For 9 crystals that contain oxygen, energy of the first bright exciton and exciton binding energy were calculated with HSE06+BSE in VASP and are given in the table. These calculations used structures relaxed previously with r2SCAN. The mean atomic mass was derived from the formula alone.

| crystal | mean atomic mass (u) | first bright exciton (eV) | binding energy of the lowest direct exciton (eV) |
|---|---|---|---|
| Al2O3 (C2/m) | 20.39 | 6.320 | 0.546 |
| ScBO3 (R-3c) | 20.75 | 5.470 | 0.849 |
| Sc2Si2O7 (C2/m) | 23.46 | 5.809 | 1.167 |
| MgTiO3 (R3c) | 24.03 | 4.457 | 0.914 |
| Sc2Ge2O7 (C2/m) | 31.56 | 5.501 | 0.882 |
| BaMoO4 (I4_1/a) | 49.55 | 3.871 | 2.031 |
| BaWO4 (I4_1/a) | 64.19 | 4.655 | 2.055 |
| SrBi2O6 (P-31m) | 66.84 | 2.505 | 0.616 |
| Ba2PbO4 (I4/mmm) | 77.98 | 2.477 | 0.429 |

Across these crystals, the exciton binding energy showed no clear dependence on the energy of the first bright exciton. In exciton binding energy, the table spanned 0.429 eV (Ba2PbO4) to 2.055 eV (BaWO4). The 3 crystals that contain barium had a mean exciton binding energy of 1.505 eV, the others one of 0.829 eV.